Table of band gap, ionisation energy and surface energy for films with (110) faces that contain oxygen

Calculated here with PBEsol in CP2K: band gap, ionisation energy and surface energy of 15 films with (110) faces that contain oxygen, one row per crystal.

| crystal | crystal structure | film | band gap (eV) | ionisation energy (eV) | surface energy (J/m²) |
|---|---|---|---|---|---|
| ZnMoO4(110) | P2/c | 3.6 Å | 3.022 | 7.77 | 0.675 |
| Ta2O5(110) | Cmmm | 3.7 Å | 2.852 | 6.82 | 0.677 |
| LaVO4(110) | I4_1/amd | 5.3 Å | 3.310 | 7.12 | 0.682 |
| Ba2LiReO6(110) | Fm-3m | 8.6 Å | 1.690 | 5.65 | 0.682 |
| NbCoO4(110) | C2/m | 3.6 Å | 0.414 | 5.95 | 0.767 |
| CdO(110) | zinc blende | 10.8 Å | 0.417 | 5.80 | 0.820 |
| Sr2InPO6(110) | Fm-3m | 5.4 Å | 1.883 | 4.73 | 0.837 |
| YAsO4(110) | I4_1/amd | 5.0 Å | 3.296 | 7.62 | 0.859 |
| AlPO4(110) | C222_1 | 10.2 Å | 5.020 | 8.34 | 0.912 |
| ZnO(110) | P4_2/mnm | 13.7 Å | 0.951 | 6.11 | 1.015 |
| Ba2CaMoO6(110) | Fm-3m | 11.8 Å | 2.087 | 5.13 | 1.020 |
| Y2Si2O7(110) | C2/m | 10.7 Å | 4.286 | 6.45 | 1.050 |
| SiGeO4(110) | I4_1md | 4.3 Å | 3.159 | 8.83 | 1.059 |
| TiSiO4(110) | Imm2 | 4.9 Å | 0.614 | 6.15 | 1.258 |
| TiO2(110) | I4_1/amd | 4.0 Å | 1.848 | 6.01 | 1.619 |

At the top of the range sits SiGeO4(110), with an ionisation energy of 8.83 eV. Sr2InPO6(110) is at the bottom with 4.73 eV. There is a general tendency for a larger band gap to come with a higher ionisation energy. Compared with TiSiO4(110), Ba2CaMoO6(110) has a larger band gap, 2.087 eV against 0.614 eV, and nevertheless a lower ionisation energy, 5.13 eV against 6.15 eV.